Computed values for crystals of space group R-3c that contain oxygen: band gaps

Calculations with HSE06, performed in the unnamed code, provide the band gaps of 9 crystals of space group R-3c that contain oxygen, which are shown in the table. The atomic positions and cell shapes were optimized in advance with another method, PBE. The column for mean atomic mass comes from the chemical formula alone and not from the calculations.

```
crystal  mean atomic mass (u)  band gap (eV)
Al2O3                    20.4            7.7
ScBO3                    20.8            6.2
Sc2O3                    27.6            6.0
GaBO3                    25.7            5.7
Ga2O3                    37.5            4.1
Rh2O3                    50.8            2.5
In2O3                    55.5            2.4
NbCuO3                   40.9            1.4
LaMnO3                   48.4            0.0
```

The band gap ranges from 0.0 eV for LaMnO3 to 7.7 eV for Al2O3. In general, the band gap is smaller where the mean atomic mass is higher, with some exceptions. Not every pair follows this rule. With 50.8 u against 40.9 u, Rh2O3 has a higher mean atomic mass than NbCuO3, but its band gap is larger: 2.5 eV compared with 1.4 eV. A clear trend appears in the series Al2O3 7.7 eV, Ga2O3 4.1 eV, In2O3 2.4 eV. Here a single element moves down its group, and the band gap becomes smaller each time.